Given: the density and mean nearest-neighbour distance of 12 crystals that contain hafnium, as calculated with r2SCAN in GPAW.

```
crystal         structure  density (g/cm³)  mean nearest-neighbour distance (Å)
HfAu2Sn           Heusler            14.50                               2.9514
Hf4CN3              Pm-3m            13.46                               2.2793
ZrHf              WC type             9.76                               3.1568
HfNiSi       half-Heusler             9.23                               2.4933
ZrHfO4             P4/mmm             8.51                               2.1931
HfP2               P6/mmm             8.29                               2.5393
HfNbO4            P-42_1m             7.60                               2.0376
HfTi3            P6_3/mmc             7.19                               2.9187
NaLaZrHfO6            I-4             6.53                               2.1707
HfGe2N4                Pm             6.53                               1.8700
Sr2HfTiO6          P4/mmm             6.36                               2.1478
La4HfTi3O14          R-3m             6.27                               2.0750
```

As a tendency, the density is higher where the mean nearest-neighbour distance is larger. Compare HfTi3 and Hf4CN3: HfTi3 has the larger mean nearest-neighbour distance (2.9187 Å, 2.2793 Å), but the lower density (7.19 g/cm³, 13.46 g/cm³). The density ranges from 6.27 g/cm³ for La4HfTi3O14 to 14.50 g/cm³ for HfAu2Sn. Averaged over the 5 crystals that contain oxygen, the density is 7.05 g/cm³, against 9.85 g/cm³ for the others. HfAu2Sn and HfTi3 have nearly the same mean nearest-neighbour distance (2.9514 Å and 2.9187 Å), but their density differs clearly: 14.50 g/cm³ against 7.19 g/cm³.